Crystals that contain selenium and their calculated density and mean nearest-neighbour distance

The table below lists the density and mean nearest-neighbour distance of 15 crystals that contain selenium, which we calculate with r2SCAN in the unnamed plane-wave code. The mean atomic mass is given by the formula and is not a calculated result. These results say nothing about whether each crystal can actually be synthesised. Some exist only as computed structures.

\begin{tabular}{lrrr}
\hline
crystal & density (g/cm³) & mean atomic mass (u) & mean nearest-neighbour distance (Å) \\
\hline
CaMg5Se6 (Cm) & 3.2 & 52.95 & 2.5881 \\
MgGaInSe4 (R3m) & 4.8 & 74.96 & 2.5237 \\
Cd4Hg2SeS5 (P3m1) & 5.8 & 90.84 & 2.5594 \\
Mg2TeSe (P4/mmm) & 4.5 & 63.80 & 2.8588 \\
ZnCd2Se2S (I-4m2) & 5.2 & 80.03 & 2.5105 \\
SnPbSe2 (R-3m) & 7.1 & 120.96 & 3.0342 \\
Zn2SeS (C2/m) & 5.7 & 60.45 & 2.5274 \\
Cu3SeS2 (P3m1) & 5.1 & 55.62 & 2.2580 \\
Li2GeSe3 (Cm) & 3.7 & 53.90 & 2.3389 \\
ScGeSbSe4 (I-4m2) & 5.3 & 79.32 & 2.7468 \\
Hf5Se4 (I4/m) & 10.5 & 134.26 & 2.7545 \\
ZnCd4Te3Se2 (R3m) & 5.6 & 105.58 & 2.6672 \\
AlGaCu2Se2O2 (C2) & 5.3 & 51.72 & 2.0683 \\
ZnAlSeN (R3m) & 4.9 & 46.34 & 2.0869 \\
MgZn3SeS3 (R3m) & 3.9 & 49.45 & 2.3729 \\
\hline
\end{tabular}

On the whole, the density rises with the mean atomic mass, with some exceptions. Compared with AlGaCu2Se2O2, Mg2TeSe has a higher mean atomic mass, 63.80 u against 51.72 u, but a density that is lower, 4.5 g/cm³ against 5.3 g/cm³. Although the atoms of Mg2TeSe are heavier than those of AlGaCu2Se2O2, Mg2TeSe has the lower density. The volume per atom explains this: 23.53 Å³ for Mg2TeSe against 16.06 Å³ for AlGaCu2Se2O2. Splitting the table, we find a mean density of 4.1 g/cm³ for the 4 crystals that contain magnesium and of 5.8 g/cm³ for the rest. Hf5Se4 has the highest density in the table, 10.5 g/cm³, and CaMg5Se6 has the lowest, 3.2 g/cm³.